### Crystals of space group Pmm2: formation energy and minimum direct gap

Below are the formation energy and minimum direct gap of 8 crystals of space group Pmm2. All values come from r2SCAN calculations run in GPAW 26.7.0.

| crystal | formation energy (eV/atom) | minimum direct gap (eV) |
|---|---|---|
| BaHf2SnO6 | −3.1368 | 3.632 |
| NbAlPb2O6 | −2.3447 | 1.932 |
| ZnPbSeS | −0.5839 | 1.755 |
| NbPb2SbO6 | −1.7552 | 1.427 |
| BaPbPI | −0.8273 | 1.037 |
| YAgTeS | −1.2590 | 0.894 |
| Cd4TeSe2S | −0.7099 | 0.820 |
| Ga4SbAs3 | −0.3823 | 0.509 |

- The highest formation energy in the table belongs to Ga4SbAs3, at −0.3823 eV/atom, and the lowest to BaHf2SnO6, at −3.1368 eV/atom.
- The minimum direct gap and the formation energy tend to move in opposite directions: a larger minimum direct gap usually goes with a lower formation energy.
- ZnPbSeS departs from this pattern relative to YAgTeS. Its minimum direct gap is larger, 1.755 eV against 0.894 eV, while its formation energy is higher, −0.5839 eV/atom against −1.2590 eV/atom.
- Of the crystals, 3 contain oxygen. Their mean formation energy is −2.4122 eV/atom, compared with −0.7525 eV/atom for the remainder.

Calculations of this kind do not show whether all of these crystals can be made. Some exist only on paper.